# Table of band gaps for crystals that contain zinc

The following table gathers 18 crystals that contain zinc, together with their band gaps as calculated at the AM05 level in Quantum ESPRESSO 7.5. Before these calculations, all structures were relaxed with a different method, PBE. The column with the mean atomic mass is derived from the formula and does not come from the calculations.

| crystal | band gap (eV) | mean atomic mass (u) |
|---|---|---|
| ZnCdPt2F12 (P-1) | 1.931 | 49.7 |
| Mg3ZnO4 (Cm) | 2.489 | 25.3 |
| ZnHgTeSe (Pmm2) | 0.000 | 118.1 |
| MgZn2CdTe4 (P3m1) | 0.800 | 97.2 |
| Mg2ZnHgTe4 (R3m) | 0.559 | 103.1 |
| Zn4TeSe2S (Pm) | 0.577 | 72.4 |
| Ca2ZnCdS4 (P4/mmm) | 0.000 | 48.3 |
| Ta2Zn2O7 (C2/m) | 3.350 | 55.0 |
| MgZnHg2Te2Se2 (Pmm2) | 0.000 | 113.0 |
| Mg3ZnO4 (P4/mmm) | 2.377 | 25.3 |
| Zn2SeS (P-4m2) | 1.425 | 60.4 |
| ZnHgPt2F12 (P-1) | 1.635 | 55.3 |
| Mg3ZnSe4 (Cm) | 1.958 | 56.8 |
| MnZn3 (P6_3/mmc) | 0.000 | 62.8 |
| HfZn4SnO8 (P2/m) | 1.507 | 49.1 |
| Zn5Te3Se2 (I-4m2) | 0.855 | 86.8 |
| Zn2Ni3Pd3N2 (P4mm) | 0.000 | 65.4 |
| V2Zn2O7 (C2/m) | 2.237 | 31.3 |

Crystals with a higher mean atomic mass tend to have a smaller band gap. You can see an exception in Zn2SeS and Ca2ZnCdS4: Zn2SeS has the higher mean atomic mass of the two, 60.4 u compared with 48.3 u, and still its band gap (1.425 eV) is larger than that of Ca2ZnCdS4 (0.000 eV).